Here you find 12 crystals that contain palladium, each with its Poisson's ratio and Young's modulus. These numbers come from SevenNet-l3i5 calculations run in SevenNet 0.13.0.

```
crystal             Poisson's ratio  Young's modulus (GPa)
Co6NiPd (Pmm2)               0.3246                  196.4
ZrNi4Pd (F-43m)              0.3354                  183.4
VCo2PdSi2 (P2_1/m)           0.3582                  161.6
CoNiPd2 (Cm)                 0.3540                  159.7
Pd3Pt (Cu3Au type)           0.3631                  155.3
TiV3Pd4Si4 (Pm)              0.3624                  146.2
VNi2Pd3Si3 (Amm2)            0.3952                  114.9
CoPdSi2 (Pmmn)               0.3404                   94.3
LiPd (R-3m)                  0.3393                   77.2
Al7Pd3 (Im-3m)               0.4058                   68.2
EuAl9CoPd (P-6m2)            0.3675                   66.5
Au3Pd3Sn2 (Pmm2)             0.4430                   39.0
```

- In most cases, the crystal with the higher Poisson's ratio has the lower Young's modulus.
- This does not hold for Pd3Pt and LiPd. The Poisson's ratio of Pd3Pt is higher (0.3631 against 0.3393), but its Young's modulus of 155.3 GPa is higher than the 77.2 GPa of LiPd.
- Looking at the Young's modulus column, the values range from 39.0 GPa for Au3Pd3Sn2 up to 196.4 GPa for Co6NiPd.
- Averaged over the 4 crystals that contain nickel, the Young's modulus is 163.6 GPa. For the remaining crystals the mean is 101.0 GPa.